# Effective electron mass and band gap across crystals that contain indium

Here we report the effective electron mass and band gap for 15 crystals that contain indium, all calculated with r2SCAN using the unnamed plane-wave code.

| crystal | structure | electron mass (mₑ) | band gap (eV) |
|---|---|---|---|
| Al2In2SbAs3 | Amm2 | 0.072 | 0.317 |
| GaInAg2Se4 | P222_1 | 0.081 | 0.607 |
| InCd2AgSe4 | I-42m | 0.079 | 0.667 |
| Al2In4As5P | P3m1 | 0.068 | 0.821 |
| Ga4InN5 | R-3m | 0.240 | 1.085 |
| InBiF4 | Cmmm | 0.698 | 1.548 |
| Sc3Ga2InN6 | Cm | 0.492 | 1.706 |
| ScInN2 | Pmn2_1 | 0.348 | 1.872 |
| In2SiGeO7 | Imma | 0.266 | 2.275 |
| Sc2Ga5InN8 | P-42m | 0.245 | 2.427 |
| GaInC3N6 | R3c | 0.893 | 2.507 |
| In2CdF4 | I4/mmm | 0.492 | 2.698 |
| Al3InN4 | Pm-3m | 0.358 | 2.731 |
| ScInO3 | Pmn2_1 | 0.374 | 2.951 |
| In2SiF6 | Fm-3m | 0.532 | 4.085 |

GaInC3N6 has the largest effective electron mass in the table, at 0.893 mₑ, and Al2In4As5P has the smallest, at 0.068 mₑ. As a rule, though not without exceptions, the effective electron mass is larger where the band gap is larger. The tendency does not hold for Al3InN4 and InBiF4. Although Al3InN4 has a larger band gap (2.731 eV, against 1.548 eV for InBiF4), its effective electron mass of 0.358 mₑ is smaller than the 0.698 mₑ of InBiF4. The mean effective electron mass is 0.574 mₑ among the 3 crystals that contain fluorine and 0.293 mₑ among the others.